For 9 point defects in crystals that contain boron we calculated the maximum atomic spin moment and gap between filled and empty levels with HSE06 in VASP, and the results are in the table below. We relaxed the structures with PBEsol first and then ran the calculations on them.

```
crystal    crystal structure                                                                 defect  max. spin moment of an atom (μB)  gap between filled and empty levels (eV)
B2SbAs                 P-4m2                                           As vacancy, cell of 31 atoms                             0.103                                       0.0
BSb                        –                                      Ge-doped, sheet, cell of 32 atoms                             0.132                                       0.6
BN                  wurtzite  N vacancy, +1.5% biaxial strain in the (0001) plane, cell of 35 atoms                             0.147                                       0.0
AlB3P4                 P-43m                                       P interstitial, cell of 33 atoms                             0.160                                       0.6
BP                      Imm2   P vacancy, −1.2% biaxial strain in the (110) plane, cell of 31 atoms                             0.192                                       0.0
K3Na3B2S6                P-1                        B-on-S antisite (site 1 of 3), cell of 28 atoms                             0.196                                       1.7
Li3BS3                  Pnma                                             Ge-doped, cell of 28 atoms                             0.278                                       1.5
AlBN2                   P3m1   Fe-doped, −1.6% biaxial strain in the (0001) plane, cell of 36 atoms                             3.817                                       3.1
FeBO3                   R-3c                                            B vacancy, cell of 39 atoms                             4.247                                       1.6
```

In terms of maximum atomic spin moment, the As vacancy in B2SbAs sits at the low end with 0.103 μB and the B vacancy in FeBO3 at the high end with 4.247 μB. There is a rough trend that the gap between filled and empty levels is larger where the maximum atomic spin moment is larger. The P vacancy in BP and Ge-doped BSb do not follow this. The maximum atomic spin moment of the P vacancy in BP is larger (0.192 μB versus 0.132 μB), but its gap between filled and empty levels of 0.0 eV is smaller than the 0.6 eV of Ge-doped BSb.